### Computed minimum direct gaps for crystals of four elements

For 8 crystals of four elements, the minimum direct gaps were calculated with PBEsol in GPAW. The results are given in the following table. The calculations were performed on structures that had been relaxed beforehand with PBE. The mean atomic mass is included for reference. It is determined by the formula, not by the calculations.

| crystal | minimum direct gap (eV) | mean atomic mass (u) |
|---|---|---|
| HfSi2SnO8 (Immm) | 2.25 | 40.11 |
| ZrHfTi2O8 (I-4m2) | 3.25 | 41.12 |
| BaCaZr2O6 (P4/mmm) | 3.45 | 45.59 |
| Ba2TaPO6 (Fm-3m) | 1.87 | 58.26 |
| La2LuTaO7 (Cmmm) | 2.88 | 67.79 |
| CsHf2InO6 (P4/mmm) | 0.42 | 70.07 |
| Bi4PClO4 (C2/m) | 0.37 | 96.63 |
| ZnPb2SeS2 (P3m1) | 0.88 | 103.81 |

The minimum direct gap ranges from 0.37 eV for Bi4PClO4 to 3.45 eV for BaCaZr2O6. The minimum direct gap tends to decrease as the mean atomic mass increases. Crystals whose mean atomic mass is higher mostly show a smaller minimum direct gap. The tendency is not followed by BaCaZr2O6 and HfSi2SnO8. Here BaCaZr2O6 has the higher mean atomic mass, 45.59 u compared with 40.11 u, while its minimum direct gap of 3.45 eV is larger than the value of 2.25 eV for HfSi2SnO8. It should be kept in mind that these calculations do not show whether every crystal listed can be made. Some are known only on paper.